The table below lists the change in volume per atom and distance to the site's neighbours of 12 point defects in crystals that contain cadmium, as calculated with LDA in CP2K.

```
crystal      crystal structure                      defect  change in volume (%)  mean distance to neighbours (Å)
Zn3CdTe2Se2               Cmm2  Sb-doped, cell of 32 atoms                 0.650                            2.876
CdHg4Te5                 I-4m2                      25% In                 3.134                            2.855
AlCdBiTe                   R3m  Br-doped, cell of 28 atoms                 0.855                            2.853
CdSn2As2                  R-3m                      25% Mg                -0.243                            2.832
CdHgTeSe                  P3m1                      25% Cl                 2.025                            2.824
Cd2TeSe                   P3m1  Cl-doped, cell of 36 atoms                 1.138                            2.803
CdZnS2                    P3m1  Br-doped, cell of 36 atoms                 2.860                            2.720
Zn3CdTe4                    Pm                    16.7% Al                 1.658                            2.680
CdGeAs2                   Aem2                    12.5% Sb                 1.740                            2.651
ZnCd5Hg2Se8                 Cm   S-doped, cell of 32 atoms                -0.784                            2.524
Cd3SeS2                 Cmc2_1                    16.7% Al                -0.939                            2.343
MgZn2CdO4                   Pm                    12.5% In                 2.522                            2.074
```

At one end of the range lies CdHg4Te5 with 25% In, whose change in volume per atom of 3.134 % is the largest in the table. At the other end lies Cd3SeS2 with 16.7% Al, with -0.939 %. For the crystals listed here, the distance to the site's neighbours cannot be predicted from the change in volume per atom in any clear way. Averaged over the 5 crystals that contain selenium, the change in volume per atom comes to 0.418 %, against 1.789 % for the crystals that do not.